For 8 crystals of space group Cm, the volumes per atom were calculated with LDA in Quantum ESPRESSO 7.5 and collected in the table below. Mean atomic masses were taken from the formulas, not from the calculations.

| crystal | volume per atom (Å³) | mean atomic mass (u) |
|---|---|---|
| NiPt5Si2Ge2 | 14.590 | 124 |
| Ga3AlAs4 | 22.131 | 67 |
| TaNb3C2N2 | 12.334 | 64 |
| GaIn5N6 | 14.279 | 61 |
| ScIn3N4 | 14.672 | 56 |
| ScInN2 | 14.254 | 47 |
| ScGaN2 | 12.024 | 36 |
| ScAlN2 | 11.179 | 25 |

- A higher mean atomic mass tended to go with a larger volume per atom in this table.
- An example that did not follow was TaNb3C2N2 against ScIn3N4. The mean atomic mass was 64 u for TaNb3C2N2 and 56 u for ScIn3N4, yet the volume per atom of TaNb3C2N2 (12.334 Å³) was smaller than that of ScIn3N4 (14.672 Å³).
- The volume per atom ranged from 11.179 Å³ for ScAlN2 to 22.131 Å³ for Ga3AlAs4.
- For the series ScAlN2 11.179 Å³, ScGaN2 12.024 Å³, ScInN2 14.254 Å³, where one element was replaced by the next heavier one in its group each time, the volume per atom rose throughout.

With LDA, volumes usually came out slightly below measured values, and densities slightly above.